Crystals of space group P4/nmm that contain sulfur compared by density and lattice parameter a

Calculated with SevenNet-0 in SevenNet, the density and lattice parameter a of 8 crystals of space group P4/nmm that contain sulfur are collected in the table below. The column for mean atomic mass follows from each formula and is not an output of the calculations.

```
crystal     mean atomic mass (u)  density (g/cm³)  a (Å)
SrAgSBr                     76.9             4.79   5.15
SrAgSCl                     65.8             4.64   4.50
SrAgSF                      61.6             5.28   4.12
LaHS                        57.3             5.19   4.11
NdHS                        59.1             5.65   4.00
Sr2FeCuSO3                  46.8             5.08   3.95
LuHS                        69.3             7.98   3.67
ZrS                         61.6             5.55   3.63
```

Where density is higher, lattice parameter a is usually smaller. Against the tendency, SrAgSF shows a higher density than Sr2FeCuSO3 (5.28 g/cm³ vs. 5.08 g/cm³), while its lattice parameter a is larger (4.12 Å vs. 3.95 Å).